Calculated mean nearest-neighbour distance, band gap and formation energy of crystals that contain sodium

We consider 19 crystals that contain sodium. For each of them, mean nearest-neighbour distance, band gap and formation energy were calculated with LDA, using SIESTA.

| crystal | structure | mean nearest-neighbour distance (Å) | band gap (eV) | formation energy (eV/atom) |
|---|---|---|---|---|
| Ba3Na3BiP2 | P-6 | 3.1259 | 0.453 | -0.881 |
| Na2Te | antifluorite | 3.0855 | 2.165 | -0.963 |
| Na5LiTe6 | P-62m | 3.0424 | 0.000 | -0.701 |
| Na2Mg5Sn3 | I4/mmm | 2.9589 | 0.000 | -0.207 |
| NaMgSb | P4/nmm | 2.9436 | 0.974 | -0.536 |
| BaNaInP2 | P-4m2 | 2.9424 | 0.000 | -0.231 |
| KNaLi2Te2 | Pccm | 2.9319 | 2.400 | -1.099 |
| NaSn2As2 | R-3m | 2.7552 | 0.000 | -0.276 |
| NaGaTeSe | R3m | 2.7329 | 0.000 | -0.178 |
| NaSnP | P6_3mc | 2.7021 | 0.437 | -0.313 |
| NaAl2AgSe4 | I-4 | 2.4555 | 1.795 | -0.798 |
| NaScZn4P4 | P2/m | 2.4301 | 0.000 | -0.513 |
| NaLi2S3 | Amm2 | 2.3994 | 0.000 | -1.043 |
| NaSnN | P6_3mc | 2.2857 | 1.140 | -0.394 |
| Na2TaNbO6 | P4/mmm | 2.1190 | 1.550 | -2.974 |
| Na3Li5O4 | P-43m | 2.1066 | 3.653 | -1.768 |
| Na2LiRh3O6 | C2/m | 2.0914 | 1.230 | -1.600 |
| Na3Al3Ga2N6 | P-6 | 1.9300 | 0.000 | -0.557 |
| NaHS | R3m | 1.7611 | 3.091 | -0.860 |

Some crystals here contain oxygen, namely 3 of them. Their band gap averages 2.144 eV. The rest average 0.778 eV. Next we compare the formation energy with the band gap. Crystals with a higher formation energy mostly have a smaller band gap. An exception to the trend: NaSnN has a higher formation energy than NaLi2S3 (-0.394 eV/atom against -1.043 eV/atom), but a larger band gap (1.140 eV against 0.000 eV).